**Table of minimum direct gaps for crystals of space group R3m**

The 9 crystals of space group R3m below are listed with their minimum direct gaps, computed by EV93 in VASP 6.6.1. Structures: relaxed with r2SCAN prior to these calculations. Unlike the other columns, the mean atomic mass requires no calculation beyond the formula.

```
crystal      mean atomic mass (u)  minimum direct gap (eV)
Cd4HgTe3Se2                   119                    0.487
Zn2CdHgSe4                     95                    0.684
Zn2CdHgTe4                    119                    0.703
ZnCd4Te3Se2                   106                    0.879
MgCd4Te3Se2                   101                    0.921
Zn2CdHgS4                      72                    1.275
Ga2O3                          37                    2.500
ZnS                            49                    2.917
SiC                            20                    3.364
```

- The table shows a broad inverse relation between minimum direct gap and mean atomic mass: a larger minimum direct gap usually accompanies a lower mean atomic mass.
- An exception is ZnCd4Te3Se2: its minimum direct gap is larger than that of Zn2CdHgSe4 (0.879 eV against 0.684 eV), yet its mean atomic mass is higher (106 u against 95 u).
- No crystal in the table exceeds SiC in minimum direct gap (3.364 eV), and none falls below Cd4HgTe3Se2 (0.487 eV).
- Mean minimum direct gap: 0.825 eV for the 6 crystals that contain cadmium, 2.927 eV for the rest.